Calculated longitudinal speed of sound, mean nearest-neighbour distance, Young's modulus and Poisson's ratio for a set of crystals of four elements

The table lists longitudinal speed of sound, mean nearest-neighbour distance, Young's modulus and Poisson's ratio for 16 crystals of four elements, calculated at the MACE-MPA-0 level with MACE.

| crystal | structure | longitudinal speed of sound (km/s) | mean nearest-neighbour distance (Å) | Young's modulus (GPa) | Poisson's ratio |
|---|---|---|---|---|---|
| Al3AsP2O12 | C2 | 4.904 | 1.620 | 63.2 | 0.0650 |
| HfTiTa2Si8 | Cm | 6.430 | 2.507 | 267.0 | 0.2350 |
| ZrFe6SiGe5 | P-6m2 | 5.898 | 2.483 | 222.7 | 0.2506 |
| Sc4GaInN6 | Pm | 7.771 | 2.199 | 270.5 | 0.2564 |
| Ti2GeSnO8 | Immm | 7.798 | 1.947 | 252.5 | 0.2755 |
| La2TaN3O | Immm | 5.921 | 2.145 | 216.3 | 0.2953 |
| Fe2Ni4PdPt | Pm | 5.445 | 2.548 | 236.2 | 0.3014 |
| Ta2AlRhO8 | Imm2 | 6.372 | 1.949 | 230.2 | 0.3039 |
| GaBiSb2Se6 | P1 | 2.018 | 2.545 | 14.9 | 0.3057 |
| LaScSi2O7 | C2 | 7.165 | 1.748 | 149.6 | 0.3124 |
| Fe2Ni2PdPt3 | Pmmm | 4.814 | 2.661 | 230.6 | 0.3130 |
| LiCuBi2O6 | R32 | 4.141 | 1.950 | 87.8 | 0.3179 |
| HfTiCo4Ge4 | Cmmm | 5.435 | 2.424 | 164.6 | 0.3437 |
| ZrNbPb2O6 | P4/m | 5.128 | 2.196 | 133.6 | 0.3484 |
| CoNi2SiGe5 | Imm2 | 5.131 | 2.429 | 110.0 | 0.3541 |
| Mg2Cd2SeS3 | Amm2 | 4.401 | 2.520 | 41.8 | 0.3603 |

Ti2GeSnO8 has the highest longitudinal speed of sound (7.798 km/s), GaBiSb2Se6 the lowest (2.018 km/s). Crystals with a higher longitudinal speed of sound mostly have a higher Young's modulus as well. An exception is LaScSi2O7: its longitudinal speed of sound is higher than that of Fe2Ni4PdPt (7.165 km/s against 5.445 km/s), yet its Young's modulus is lower (149.6 GPa against 236.2 GPa). Likewise, the higher longitudinal speed of sound of HfTiCo4Ge4 relative to Fe2Ni2PdPt3 (5.435 km/s vs. 4.814 km/s) coincides with a lower Young's modulus (164.6 GPa vs. 230.6 GPa). Al3AsP2O12 and Fe2Ni2PdPt3 have nearly the same longitudinal speed of sound (4.904 km/s and 4.814 km/s) but clearly different Young's moduli (63.2 GPa and 230.6 GPa).